### Crystals of four elements and their minimum direct gap, effective hole mass and effective electron mass

The table lists 6 crystals of four elements. For each, it gives the minimum direct gap, effective hole mass and effective electron mass. All values were calculated with BLYP in SIESTA.

| crystal | structure | minimum direct gap (eV) | hole mass (mₑ) | electron mass (mₑ) |
|---|---|---|---|---|
| NaLaSn2O6 | I-42m | 0.965 | 1.345 | 0.2 |
| Ca2ScNbO6 | P4/mmm | 1.383 | 1.504 | 0.4 |
| SiGeN2O | Cc | 3.402 | 2.250 | 0.5 |
| HfSi3PbO9 | P-6c2 | 3.700 | 1.262 | 1.7 |
| NaLaHf2O6 | I-42m | 3.749 | 1.290 | 1.7 |
| SrHfSi3O9 | P-6c2 | 4.928 | 2.748 | 0.5 |

Among these crystals, SrHfSi3O9 has the largest minimum direct gap. NaLaSn2O6 has the smallest one. There is a trend here. Where the minimum direct gap is larger, the effective electron mass is mostly larger as well.

An exception is SrHfSi3O9 compared with HfSi3PbO9. Its minimum direct gap is larger: 4.928 eV versus 3.700 eV. Its effective electron mass is smaller: 0.5 mₑ versus 1.7 mₑ. Group the crystals by whether they contain hafnium. The 3 that do average 4.126 eV in minimum direct gap. The others average 1.917 eV.